Set out below are the layer spacing, mean nearest-neighbour distance and band gap of 11 sheets that contain arsenic. Every value was calculated with VASP, using r2SCAN+D3(BJ).

| crystal | form | layer spacing (Å) | mean nearest-neighbour distance (Å) | band gap (eV) |
|---|---|---|---|---|
| In2BiAs | 3 layers | 5.214 | 2.8579 | 0.00 |
| B2AsN | 2 layers | 4.522 | 1.5886 | 1.83 |
| AsPTe3 | 2 layers | 7.260 | 2.6438 | 0.46 |
| GeAsSe | 2 layers | 5.997 | 2.3910 | 2.10 |
| SbAsI3Cl3 | 2 layers | 6.493 | 2.5008 | 2.82 |
| As2S3 | 2 layers | 4.879 | 2.2629 | 2.37 |
| As2Se3 | 2 layers | 6.824 | 2.4770 | 0.83 |
| WAsBr | 3 layers | 6.805 | 2.5718 | 0.00 |
| As2Te3 | 2 layers | 7.281 | 2.7025 | 0.62 |
| As2O3 | 2 layers | 4.507 | 1.7818 | 4.19 |
| GeAs | 2 layers | 6.799 | 2.4423 | 1.23 |

The band gap and the mean nearest-neighbour distance broadly move in opposite directions: where the one is larger, the other is usually smaller. The tendency does not hold for SbAsI3Cl3 and B2AsN. Although the band gap of SbAsI3Cl3 is larger (2.82 eV as against 1.83 eV), its mean nearest-neighbour distance of 2.5008 Å is larger than the 1.5886 Å of B2AsN.